Surface energy and mean nearest-neighbour distance in films that contain aluminium

I calculated the surface energy and mean nearest-neighbour distance of 10 films that contain aluminium with PET-OMat-S in UPET, and the table below lists the results.

```
crystal	crystal structure	film	surface energy (J/m²)	mean nearest-neighbour distance (Å)
GaAlSb2(11-20)	R3m	4.3 Å	0.4	2.64
AlAs(11-20)	NiAs type	9.4 Å	0.6	2.55
AlAg(10-10)	P-3m1	10.3 Å	0.8	2.71
GaAlP2(11-20)	R3m	11.6 Å	0.8	2.36
AlCu(100)	C2/m	4.3 Å	0.8	2.61
Al2Cu(10-10)	CdI2 type	7.5 Å	1.0	2.50
TiAl(100)	P4/nmm	7.0 Å	1.6	2.74
AlNi(11-20)	R-3m	5.4 Å	1.6	2.41
TiAl3(100)	I4/mmm	5.8 Å	1.6	2.73
NbMn2Al(110)	Heusler	4.2 Å	2.0	2.53
```

TiAl(100) has the largest mean nearest-neighbour distance in the table, 2.74 Å, and GaAlP2(11-20) the smallest, 2.36 Å. In this set the surface energy does not follow the mean nearest-neighbour distance in any clear way.